Computed transverse speed of sound, electronic permittivity and volume per atom across crystals that contain potassium

For each of 21 crystals that contain potassium, the table gives the transverse speed of sound, electronic permittivity and volume per atom as calculated with PBEsol in the unnamed code.

```
crystal	transverse speed of sound (km/s)	electronic relative permittivity	volume per atom (Å³)
CsK3I2Cl2 (I4/mmm)	1.50	2.66	40.528
K3I2Cl (P-3m1)	1.56	2.81	38.423
K2Na3I5 (I4/mmm)	1.45	3.23	37.166
K4I3Cl (Im-3m)	1.53	3.20	35.327
K4I2BrCl (I4/mmm)	1.61	3.10	33.496
K2AlInTe4 (I-42m)	1.62	7.35	32.262
CsKAg4IBrCl4 (Pm)	0.88	3.51	30.206
KLi3Tl2I3Br3 (Cm)	1.32	4.52	29.844
K4Br3Cl (Im-3m)	1.81	2.90	29.420
K2Na3Cl5 (I4/mmm)	2.39	2.48	25.721
KAg2Cl3 (Immm)	1.24	4.11	23.007
CsK3F4 (Pm-3m)	2.15	2.13	21.187
K2BrClO6 (R3m)	1.96	2.66	16.767
K3NaSe2O8 (P-3m1)	2.36	2.56	15.905
RbKAlAgF6 (F-43m)	1.90	2.32	14.942
KLaSn2O6 (P4/mmm)	3.72	4.67	13.366
Rb2KNb3O9 (P3m1)	2.62	5.41	13.221
RbKNb2O6 (R3m)	2.75	5.44	13.126
RbK2Nb3O9 (P3m1)	2.88	5.48	13.027
K2TaSbO6 (Fm-3m)	4.42	4.59	12.567
KNaLi6Pb2O8 (P1)	2.49	3.96	11.960
```

On the whole, the volume per atom falls as the transverse speed of sound rises. Compare K4I2BrCl with KAg2Cl3: the transverse speed of sound is 1.61 km/s against 1.24 km/s, so higher for K4I2BrCl, while the volume per atom of K4I2BrCl is larger, 33.496 Å³ against 23.007 Å³. Splitting the table, the 8 crystals that contain oxygen give a mean transverse speed of sound of 2.90 km/s, and the rest give 1.61 km/s. Of all the entries, K2TaSbO6 has the highest transverse speed of sound, at 4.42 km/s. The lowest transverse speed of sound, 0.88 km/s, is found for CsKAg4IBrCl4.